Calculated band gap and net spin moment per atom for crystals of space group Pmm2

The table below lists the band gap and net spin moment per atom of 7 crystals of space group Pmm2, calculated with r2SCAN in VASP. The crystal structures had been relaxed beforehand with rev-vdW-DF2, a different method from the one used here.

| crystal | band gap (eV) | net moment per atom (μB) |
|---|---|---|
| CrAlCl2O2 | 1.90 | 0.500 |
| Cr4S3Cl4O | 0.54 | 1.000 |
| Cr4S3Br4O | 0.54 | 1.000 |
| Cr4S3I4O | 0.42 | 1.000 |
| TiMnBr2O2 | 0.26 | 0.833 |
| Cr2SbIBr2 | 0.00 | 1.098 |
| Cr4Te3Cl4O | 0.00 | 1.075 |

A larger net spin moment per atom mostly goes together with a smaller band gap in this table. Exceptions exist, such as Cr4S3Cl4O compared with TiMnBr2O2. The net spin moment per atom of Cr4S3Cl4O (1.000 μB) is larger than that of TiMnBr2O2 (0.833 μB), but its band gap (0.54 eV) is larger than 0.26 eV.